### Band gap and in-plane Young's modulus across single layers

Below are the band gap and in-plane Young's modulus of 8 single layers. None of these numbers are measured. They come from WC calculations done in SIESTA.

| crystal | band gap (eV) | in-plane Young's modulus (N/m) |
|---|---|---|
| MoSeS | 1.6 | 119.23 |
| WTeSe | 1.4 | 108.48 |
| NbS2 | 0.0 | 93.28 |
| TiSe2 | 0.0 | 64.27 |
| InSbTeSe2 | 0.7 | 56.85 |
| GeSe2 | 0.0 | 47.88 |
| FeCl2 | 0.0 | 42.19 |
| MnCl2 | 1.7 | 34.10 |

For these crystals, knowing the band gap does not help much in guessing the in-plane Young's modulus.